## Crystals of two elements: density, Debye temperature and volume per atom

Here we look at 16 crystals of two elements. The table shows their density, Debye temperature and volume per atom. We calculated these values with revPBE, using SIESTA.

```
crystal	density (g/cm³)	elastic Debye temperature (K)	volume per atom (Å³)
NbW (Cmmm)	13.4	308.06	17.18
HfC (rock salt)	12.4	539.49	12.77
TaNb (Cmmm)	12.3	255.29	18.50
FePd3 (Cu3Au type)	10.4	344.71	14.97
CdPd (WC type)	9.9	197.45	18.37
HgO (zinc blende)	9.6	80.64	18.74
HgO (wurtzite)	9.6	98.72	18.75
CdAg (WC type)	9.1	195.32	20.12
HgS (rock salt)	9.0	192.22	21.45
RuSi (CsCl type)	8.4	490.60	12.84
ZrC (rock salt)	6.5	696.61	13.21
WO3 (P6/mmm)	6.2	560.22	15.53
AlNi (CsCl type)	5.8	499.23	12.32
TiC (rock salt)	4.8	914.45	10.33
Ba3Sr (Fm-3m)	3.6	169.98	57.02
SiC (P6_3mc)	3.1	1149.85	10.66
```

Now compare the Debye temperature with the volume per atom. Crystals with a higher Debye temperature mostly have a smaller volume per atom. This is a tendency, not a strict rule. Be careful with this trend. For HgS, the Debye temperature is 192.22 K and the volume per atom is 21.45 Å³. For HgO (zinc blende), the Debye temperature is 80.64 K and the volume per atom is 18.74 Å³. Here the higher Debye temperature comes with a volume per atom that is larger. Follow the Debye temperature along TiC 914.45 K, ZrC 696.61 K, HfC 539.49 K. It decreases each time the changing element moves one row down its group.